**Table of elastic constant C11 and mean nearest-neighbour distance for crystals with the rock-salt structure**

The unnamed code was used with HSE06 for all entries. The table holds elastic constant C11 and mean nearest-neighbour distance. It covers 9 crystals with the rock-salt structure.

| crystal | C11 (GPa) | mean nearest-neighbour distance (Å) |
|---|---|---|
| TaC | 796.1 | 2.22 |
| TaB | 598.8 | 2.29 |
| ZrC | 496.7 | 2.35 |
| TaGe | 407.6 | 2.61 |
| GaN | 380.0 | 2.10 |
| PbS | 135.9 | 2.98 |
| CdS | 132.5 | 2.73 |
| MgSe | 125.2 | 2.73 |
| MgTe | 97.2 | 2.96 |

The elastic constant C11 tends to go against the mean nearest-neighbour distance. Crystals whose mean nearest-neighbour distance is larger mostly have an elastic constant C11 that is lower. Not every pair fits. TaB has the larger mean nearest-neighbour distance, 2.29 Å compared with 2.10 Å for GaN. Its elastic constant C11, 598.8 GPa, is higher than the 380.0 GPa of GaN. The top value of the elastic constant C11 belongs to TaC: 796.1 GPa. The bottom value belongs to MgTe: 97.2 GPa.